The table below has 6 crystals of space group R3 in it. The columns are band gap, density of states near the Fermi level and formation energy. None of it is measured. It all comes from PBEsol runs in Quantum ESPRESSO 7.5.

| crystal | band gap (eV) | DOS within 0.2 eV of the Fermi level (states/eV per atom) | formation energy (eV/atom) |
|---|---|---|---|
| NaLiIr2O6 | 0.00 | 0.6 | -1.103 |
| TaWMoC3 | 0.00 | 0.4 | -0.237 |
| Ti2MnCuO6 | 0.00 | 0.3 | -2.294 |
| Pd3RuSi3Ge | 0.00 | 0.4 | -0.496 |
| Co3RuSi3Ge | 0.00 | 0.6 | -0.554 |
| V2MnRuO6 | 0.00 | 0.6 | -1.828 |

Sort by the formation energy and look at the density of states near the Fermi level. It jumps around. No clear relation. For the formation energy, the two ends are TaWMoC3 at -0.237 eV/atom and Ti2MnCuO6 at -2.294 eV/atom. Split the table. The 3 crystals that contain oxygen have a mean formation energy of -1.742 eV/atom. The others have -0.429 eV/atom. PBEsol band gaps are usually smaller than measured. So read these numbers with that in mind.